Computed volume per atom and density for a set of crystals that contain phosphorus

The volume per atom and density in this table belong to 7 crystals that contain phosphorus and result from calculations with PBE+D3(BJ) in CP2K. The column with the mean atomic mass follows from the formula and does not depend on the calculations.

| crystal | structure | volume per atom (Å³) | density (g/cm³) | mean atomic mass (u) |
|---|---|---|---|---|
| GaBPN | P-6m2 | 16.20 | 3.216 | 31.38 |
| CsP4F13 | I-4 | 17.74 | 2.620 | 27.99 |
| Ga2AsP | P-4m2 | 21.67 | 4.701 | 61.34 |
| Ga2In3As4P | R3m | 25.96 | 5.210 | 81.46 |
| AlIn2SbP2 | P3m1 | 26.65 | 4.572 | 73.39 |
| Ca4AsPI2 | C2/m | 29.37 | 3.676 | 65.00 |
| SrPbPI | Pmm2 | 43.36 | 4.335 | 113.17 |

You can see a tendency for the volume per atom to be larger where the mean atomic mass is higher. Ga2In3As4P and Ca4AsPI2 go against the tendency. The mean atomic mass of Ga2In3As4P is higher (81.46 u, compared with 65.00 u), and still its volume per atom is smaller: 25.96 Å³ compared with 29.37 Å³. The volume per atom is largest for SrPbPI, at 43.36 Å³, and smallest for GaBPN, at 16.20 Å³.

These calculations do not tell us whether all of these crystals can be made. Some of them exist only on paper.